# Effective hole mass and band gap of crystals of space group P3m1

The table below lists effective hole mass and band gap for 6 crystals of space group P3m1. All values were calculated with PBEsol+SOC in VASP 6.6.1. The crystal structures had been relaxed beforehand with PBEsol, a different method from the one used here.

\begin{tabular}{lrr}
\hline
crystal & hole mass (mₑ) & band gap (eV) \\
\hline
YAlN2 & 1.95 & 1.759 \\
YAlInN3 & 0.71 & 1.514 \\
Mg3HgSeS3 & 0.71 & 1.182 \\
Si3PbC4 & 0.66 & 0.363 \\
GaBSbP & 0.23 & 0.464 \\
Al3AsP2 & 0.32 & 1.139 \\
\hline
\end{tabular}

Crystals with a larger effective hole mass mostly have a larger band gap as well. It is a tendency, not a strict rule. Against this, Si3PbC4 has a larger effective hole mass than GaBSbP (0.66 mₑ against 0.23 mₑ). Its band gap, 0.363 eV, is smaller than that of GaBSbP, 0.464 eV. For band gap, YAlN2 is at the top with 1.759 eV. Si3PbC4 is at the bottom with 0.363 eV.